For this table we took 13 crystals of space group P6mm and ran PBE calculations in VASP 6.6.1 to get their volumes per atom. Unlike the other columns, the mean atomic mass needed no calculation, since the formula fixed it.

```
crystal   volume per atom (Å³)  mean atomic mass (u)
BiTe                      32.5                   168
PbI3                      43.4                   147
KNd2Sb3                   32.1                   115
GaSb5                     30.8                   113
Ti2PtTe2                  23.9                   109
Ba2C                      33.1                    96
Tm2MgC2                   21.1                    77
YGe2S3                    25.3                    55
Be3TeSe2                  27.2                    52
ZrTi2B3                   12.5                    37
CsH4                      11.4                    27
Si7N                      21.8                    26
BeB3N3                    10.8                    12
```

PbI3 stood out with the largest volume per atom of the set, 43.4 Å³, and BeB3N3 with the smallest volume per atom, 10.8 Å³. As a tendency rather than a strict rule, the crystals with the higher mean atomic masses also had the larger volumes per atom. KNd2Sb3 and Ba2C were among the cases that broke the trend. With 115 u, KNd2Sb3 had a mean atomic mass that was higher than the 96 u of Ba2C, and still its volume per atom of 32.1 Å³ was smaller than the 33.1 Å³ of Ba2C. With PBE, volumes tend to come out a little larger than measured, which makes densities a little too low.